Heat capacity at 300 K, mean nearest-neighbour distance and entropy at 298 K for a set of crystals with the rock-salt structure

The table below gives the heat capacity at 300 K, mean nearest-neighbour distance and entropy at 298 K of 16 crystals with the rock-salt structure. All values were calculated with PET-OMAD-S in UPET 0.3.1.

| crystal | isobaric heat capacity at 300 K (J/(K·mol of atoms)) | mean nearest-neighbour distance (Å) | entropy at 298 K (J/(K·mol of atoms)) |
|---|---|---|---|
| RbBr | 26 | 3.42 | 54 |
| SrTe | 25 | 3.30 | 46 |
| SnTe | 25 | 3.14 | 50 |
| SnSb | 25 | 3.04 | 47 |
| LaP | 25 | 3.00 | 38 |
| MgTe | 24 | 2.95 | 41 |
| LiI | 25 | 2.95 | 42 |
| CaSe | 24 | 2.93 | 35 |
| YAs | 24 | 2.87 | 34 |
| InAs | 25 | 2.83 | 46 |
| MgSe | 24 | 2.72 | 34 |
| KF | 25 | 2.65 | 34 |
| MgS | 23 | 2.59 | 25 |
| NaF | 24 | 2.32 | 26 |
| TiC | 17 | 2.15 | 13 |
| NiH | 15 | 1.84 | 15 |

There is a tendency for the mean nearest-neighbour distance to be larger when the entropy at 298 K is higher. Compare InAs with LaP. The entropy at 298 K of InAs is higher (46 J/(K·mol of atoms) against 38 J/(K·mol of atoms)), while its mean nearest-neighbour distance is smaller (2.83 Å against 3.00 Å), contrary to the tendency. The series MgS 2.59 Å, MgSe 2.72 Å, MgTe 2.95 Å replaces one element by the next heavier member of its group each time. The mean nearest-neighbour distance grows with every replacement. The largest mean nearest-neighbour distance in the table belongs to RbBr, at 3.42 Å. The smallest belongs to NiH, at 1.84 Å.